Density of states near the Fermi level and transverse speed of sound in a set of crystals of three elements

Below are density of states near the Fermi level and transverse speed of sound for 18 crystals of three elements. They come from calculations with r2SCAN, carried out in VASP.

```
crystal,structure,DOS within 0.2 eV of the Fermi level (states/eV per atom),transverse speed of sound (km/s)
In2BiAs,P-4m2,0.40,1.797
Cd3BN3,P4/mmm,0.08,2.256
TaFe2W,Heusler,0.80,2.306
MgNi2Sb,Heusler,0.40,2.477
BaMgSi,P4/nmm,0.09,2.637
CaWO3,cubic perovskite,0.32,2.766
Nb6BiSb,Pm-3,0.42,2.824
SrCuO2,P4/mmm,0.17,3.547
GaIn3N4,Pm-3m,0.20,3.713
ZrHf3N4,Pm-3m,0.30,3.723
SrMoO3,cubic perovskite,0.36,3.824
NbAlRu2,Heusler,0.04,3.837
ReMoO6,P4mm,0.18,4.109
TiMoN2,P4/mmm,0.58,4.149
NbWC2,P4/mmm,0.40,4.163
ZrTaC2,R-3m,0.27,4.504
Nb2CN,Imm2,0.52,4.740
TiNbN2,P4/mmm,0.47,4.912
```

Sorting by transverse speed of sound does not bring the densities of states near the Fermi level into any recognisable order.